## Calculated values of outward shift of the neighbours and density of states near the Fermi level for copper vacancies

The table lists the outward shift of the neighbours and density of states near the Fermi level of 9 copper vacancies, calculated with r2SCAN in the unnamed plane-wave code.

```
crystal     crystal structure                                      defect  mean outward shift of neighbours (Å)  DOS within 0.4 eV of the Fermi level (states/eV per atom)
CuO                  P4_2/mmc                Cu vacancy, cell of 31 atoms                                 0.206                                                       0.51
YCu                 CsCl type                Cu vacancy, cell of 31 atoms                                -0.006                                                       0.66
GaCu6Sn                 P-6m2  Cu vacancy (site 2 of 2), cell of 23 atoms                                -0.015                                                       0.31
Ba2LuCu3O6             P4/mmm  Cu vacancy (4-fold site), cell of 47 atoms                                 0.100                                                       0.42
Ba2YCu3O8              P4/mmm  Cu vacancy (6-fold site), cell of 27 atoms                                 0.167                                                       0.60
Al4Cu9                  P-43m  Cu vacancy (site 4 of 6), cell of 51 atoms                                -0.064                                                       0.20
LaCu7O12                 Im-3  Cu vacancy (6-fold site), cell of 39 atoms                                 0.122                                                       0.41
AlCu                   P4/mmm                Cu vacancy, cell of 31 atoms                                -0.028                                                       0.27
La4Cu3Bi8               P-4m2  Cu vacancy (site 1 of 3), cell of 29 atoms                                -0.061                                                       0.40
```

The outward shift of the neighbours was largest for the Cu vacancy in CuO, with 0.206 Å, and smallest for the Cu vacancy in Al4Cu9, with -0.064 Å. The outward shift of the neighbours mostly rose with the density of states near the Fermi level across the table. The Cu vacancy in YCu and the Cu vacancy in CuO went against this tendency. The Cu vacancy in YCu had the higher density of states near the Fermi level (0.66 states/eV per atom against 0.51 states/eV per atom), yet its outward shift of the neighbours (-0.006 Å) was smaller than that of the Cu vacancy in CuO (0.206 Å). For the 4 entries that contain oxygen, the mean outward shift of the neighbours came to 0.149 Å. For the others it came to -0.035 Å.